Below are the Fermi velocity and density of states near the Fermi level of 14 crystals with the rock-salt structure. The values are results of LDA (VWN) calculations carried out with FLEUR. All structures used here had previously been relaxed with r2SCAN. Values of the mean atomic mass follow from the composition and were not obtained from the calculations.

```
crystal	mean atomic mass (u)	mean Fermi velocity (×10⁵ m/s)	DOS within 0.2 eV of the Fermi level (states/eV per atom)
CdTe	120.0	5.6	0.47
TaC	96.5	9.4	0.32
GaSb	95.7	11.5	0.56
SiSn	73.4	12.8	0.53
GaAs	72.3	9.5	0.55
BeTe	68.3	6.6	0.31
AlAs	51.0	7.5	0.41
GaP	50.3	8.4	0.53
ZnS	48.7	3.7	0.28
VN	32.5	4.3	0.83
VC	31.5	4.7	0.57
AlP	29.0	6.6	0.34
VH	26.0	3.1	0.81
LiO	11.5	2.6	1.21
```

Crystals with a higher mean atomic mass mostly also have a higher Fermi velocity. This does not hold for CdTe and GaAs: CdTe has the higher mean atomic mass of the two, 120.0 u compared with 72.3 u, while its Fermi velocity of 5.6 ×10⁵ m/s is lower than the 9.5 ×10⁵ m/s of GaAs. The mean Fermi velocity is 9.8 ×10⁵ m/s for the 3 crystals that contain gallium and 6.1 ×10⁵ m/s for all other crystals in the table.